Each row of the table below is one of 9 films with (11-20) faces. The columns give the mean nearest-neighbour distance and surface energy, which we calculated with SevenNet-0 in SevenNet 0.13.0.

```
crystal          crystal structure    film  mean nearest-neighbour distance (Å)  surface energy (J/m²)
In3Sb2As(11-20)              P-3m1   6.2 Å                                 2.88                   0.38
CsGeBr3(11-20)                 R3m  12.0 Å                                 2.79                   0.03
In2SbP(11-20)                  R3m   6.6 Å                                 2.64                   0.34
GaAlSb2(11-20)                 R3m   4.3 Å                                 2.64                   0.33
CaIF(11-20)               P6_3/mmc   5.5 Å                                 2.51                   0.12
NiAs(11-20)              NiAs type   3.6 Å                                 2.33                   0.54
SiPbC2(11-20)                 P3m1   8.6 Å                                 2.02                   0.50
MgZnNF(11-20)                P-6m2   5.3 Å                                 1.95                   0.76
AlB2(11-20)                 P6/mmm   6.0 Å                                 1.90                   1.42
```

When we sorted the crystals by surface energy, the mean nearest-neighbour distance mostly went the other way: where the surface energy was higher, the mean nearest-neighbour distance was usually smaller. Not all crystals followed this. Compared with CaIF(11-20), In3Sb2As(11-20) had a higher surface energy, 0.38 J/m² against 0.12 J/m², and still a larger mean nearest-neighbour distance, 2.88 Å against 2.51 Å. The surface energy was highest for AlB2(11-20) at 1.42 J/m² and lowest for CsGeBr3(11-20) at 0.03 J/m².